## Ruthenium-doped crystals and their computed substitution energy and change in volume per atom

For 13 ruthenium-doped crystals, we calculated substitution energy and change in volume per atom with SevenNet-0 as implemented in SevenNet 0.13.0, and the results are collected below.

| crystal | crystal structure | defect | substitution energy (eV) | change in volume (%) |
|---|---|---|---|---|
| AlGa4In3P8 | Pm | Ru-doped, cell of 32 atoms | 0.5 | −0.710 |
| HfSiO4 | I4_1/amd | Ru-doped, cell of 48 atoms | 9.8 | −0.490 |
| Mo | bcc | Ru-doped, cell of 32 atoms | −0.4 | −0.309 |
| SrTiO3 | I4/mcm | Ru-doped, cell of 40 atoms | 6.8 | 0.274 |
| ZrV2 | cubic Laves | Ru-doped, cell of 24 atoms | −2.0 | 0.376 |
| GaCo | CsCl type | Ru-doped, cell of 32 atoms | 1.0 | 0.398 |
| NiPt3 | Cu3Au type | Ru-doped, cell of 32 atoms | 0.6 | 0.530 |
| FeNi3 | Cu3Au type | Ru-doped, cell of 32 atoms | 0.8 | 0.625 |
| TiFe | CsCl type | Ru-doped, cell of 32 atoms | −0.2 | 0.896 |
| FeCo2Si | Heusler | Ru-doped, cell of 32 atoms | 0.2 | 1.067 |
| CoNiPdSi6 | P3m1 | Ru-doped, cell of 36 atoms | −0.3 | 1.302 |
| CoNi3Si8 | Cmmm | Ru-doped, cell of 24 atoms | −0.2 | 1.444 |
| FeCo3B2 | Fmm2 | Ru-doped, cell of 36 atoms | 0.6 | 1.587 |

Sorting the table by substitution energy does not bring the change in volume per atom into any clear order. Looking at the change in volume per atom, Ru-doped FeCo3B2 sits at the top with 1.587 %, while Ru-doped AlGa4In3P8 is at the bottom with −0.710 %. Among the crystals that contain cobalt, 5 in number, the mean change in volume per atom is 1.160 %. For the other crystals it is 0.149 %.

All defects here are neutral. Their energies refer to atoms exchanged with the pure elements.